The table lists the Young's modulus, volume per atom, transverse speed of sound and Poisson's ratio of 7 crystals that contain oxygen, as calculated with PBE in Quantum ESPRESSO 7.5.

```
crystal            Young's modulus (GPa)  volume per atom (Å³)  transverse speed of sound (km/s)  Poisson's ratio
WO3 (P4/nmm)                      225.09                 14.24                               3.7             0.25
CdAl2O4 (spinel)                  179.12                 10.90                               3.7             0.33
GaInCu2O4 (P-3m1)                 113.10                 12.76                               2.6             0.35
SrMoGeO6 (P312)                   101.59                 13.74                               2.9             0.32
CuO (rock salt)                    90.33                  9.54                               2.1             0.42
CaPbO2 (Pmma)                      53.94                 16.78                               1.7             0.29
Na4SeSO8 (F222)                    51.85                 13.97                               2.7             0.28
```

Among the listed crystals, the volume per atom is largest for CaPbO2, at 16.78 Å³, and smallest for CuO, at 9.54 Å³. Poisson's ratio and volume per atom tend to run in opposite directions: where the Poisson's ratio is higher, the volume per atom is mostly smaller. GaInCu2O4 and CdAl2O4 go against this. Although the Poisson's ratio of GaInCu2O4 (0.35) is higher than that of CdAl2O4 (0.33), a larger volume per atom is obtained for GaInCu2O4: 12.76 Å³ against 10.90 Å³.

Not all of these crystals are necessarily possible to make. Calculations of this kind cannot show this, and some of the crystals exist only on paper.